## Notes on magnesium-doped crystals: substitution energy and change in volume per atom

Below are 14 magnesium-doped crystals. For each, the substitution energy and change in volume per atom were calculated with PET-OMat-S+D3(BJ), using UPET.

| crystal | crystal structure | defect | substitution energy (eV) | change in volume (%) |
|---|---|---|---|---|
| LiAlO2 | P4_12_12 | Mg-doped, cell of 32 atoms | 1.31 | 2.3 |
| CuAg3Cl4 | P-43m | Mg-doped, cell of 32 atoms | -2.45 | 1.4 |
| AlN | P6_3/mmc | Mg-doped, cell of 32 atoms | 2.02 | 1.4 |
| GaAl3N4 | Pm-3m | Mg-doped, cell of 32 atoms | -0.93 | 1.2 |
| CaZn2As2 | P-3m1 | Mg-doped, cell of 30 atoms | -0.73 | 0.9 |
| La2AgIrSb2 | R3m | Mg-doped, cell of 24 atoms | 0.58 | 0.9 |
| Al2InAs3 | P3m1 | Mg-doped, −1% biaxial strain in the (0001) plane, cell of 24 atoms | 0.40 | 0.7 |
| ZnTe | wurtzite | Mg-doped, +0.8% biaxial strain in the (0001) plane, cell of 36 atoms | -0.83 | 0.4 |
| RbLi2H3 | P-3m1 | Mg-doped, cell of 24 atoms | 0.61 | -0.2 |
| NaSrIn3P4 | P-43m | Mg-doped, cell of 36 atoms | -1.12 | -0.2 |
| ZnGeO3 | R-3 | Mg-doped, cell of 40 atoms | -3.04 | -0.3 |
| Al3InO6 | R3 | Mg-doped, cell of 40 atoms | -1.75 | -0.8 |
| Al2GaInO6 | R3 | Mg-doped, cell of 40 atoms | -1.63 | -1.0 |
| LaAuO2 | P6_3/mmc | Mg-doped, cell of 32 atoms | 4.35 | -3.6 |

No clear connection between the substitution energy and the change in volume per atom can be seen here. Among these crystals, the substitution energy of Mg-doped LaAuO2 is highest, namely 4.35 eV. That of Mg-doped ZnGeO3 is lowest, namely -3.04 eV. We treat neutral defects only. The energies assume that atoms are exchanged with the pure elements.